# A table of maximum shift of a host atom and defect formation energy for hydrogen interstitials in crystals that contain tungsten

Here we compare 8 hydrogen interstitials in crystals that contain tungsten by their maximum shift of a host atom and defect formation energy. Every value comes from a MACE-MPA-0 calculation in MACE 0.3.16.

```
crystal    crystal structure                                                                   defect  max. shift of a host atom (Å)  defect formation energy (eV)
Al12W                   Im-3                                         H interstitial, cell of 27 atoms                          0.020                         0.246
TaW2Mo2C5               P3m1                                         H interstitial, cell of 41 atoms                          0.043                         0.438
W2B                   I4/mcm                                         H interstitial, cell of 25 atoms                          0.053                         0.517
ZrAl6W                  C2/m  H interstitial, +1% biaxial strain in the (001) plane, cell of 25 atoms                          0.078                         0.281
TaWN2                   Pmm2                                         H interstitial, cell of 25 atoms                          0.078                         0.734
WSi2                  I4/mmm                                         H interstitial, cell of 28 atoms                          0.148                         1.251
W2MoSi6                 C222                                         H interstitial, cell of 37 atoms                          0.149                         1.381
WSiGe                   I4mm                                         H interstitial, cell of 28 atoms                          0.168                         0.990
```

Between the H interstitial in Al12W, at 0.246 eV, and the H interstitial in W2MoSi6, at 1.381 eV, lie the defect formation energies of all the other crystals. Crystals with a larger maximum shift of a host atom mostly have a higher defect formation energy as well.

The trend does not hold for the H interstitial in ZrAl6W and the H interstitial in W2B. The maximum shift of a host atom of the H interstitial in ZrAl6W (0.078 Å) exceeds that of the H interstitial in W2B (0.053 Å), while the defect formation energy of the H interstitial in ZrAl6W (0.281 eV) is lower than the 0.517 eV of the H interstitial in W2B. The 3 crystals that contain silicon have a mean defect formation energy of 1.207 eV, while the others average 0.443 eV.